This table gives calculated values of the maximum zone-centre phonon frequency without LO shift, minimum optical phonon frequency, volume per atom and minimum direct gap for 7 crystals that contain fluorine. The calculations used revPBE and were carried out in GPAW 26.7.0.

| crystal | structure | max. phonon at Γ, no LO shift (cm⁻¹) | min. optical phonon at Γ (cm⁻¹) | volume per atom (Å³) | minimum direct gap (eV) |
|---|---|---|---|---|---|
| ScF3 | ReO3 type | 406 | 116 | 17.13 | 6.574 |
| SrF2 | fluorite | 260 | 178 | 17.46 | 6.948 |
| InF3 | ReO3 type | 487 | 43 | 18.70 | 4.079 |
| CdF2 | fluorite | 273 | 175 | 14.14 | 3.505 |
| CaF2 | fluorite | 293 | 209 | 14.52 | 7.425 |
| BaF2 | fluorite | 224 | 151 | 21.35 | 6.799 |
| MgF2 | fluorite | 372 | 211 | 10.74 | 6.821 |

- The largest volume per atom in the table belongs to BaF2, with 21.35 Å³. The smallest volume per atom is that of MgF2, with 10.74 Å³.
- Crystals with a higher minimum optical phonon frequency generally have a smaller volume per atom, although the relation is not strict.
- SrF2 and ScF3 do not follow the tendency. The minimum optical phonon frequency is 178 cm⁻¹ for SrF2 and 116 cm⁻¹ for ScF3, so higher for SrF2, while the volume per atom of SrF2 (17.46 Å³) is larger than that of ScF3 (17.13 Å³).
- The series MgF2 10.74 Å³, CaF2 14.52 Å³, SrF2 17.46 Å³, BaF2 21.35 Å³, in which one element is exchanged for heavier members of its group, shows a volume per atom that increases at each step.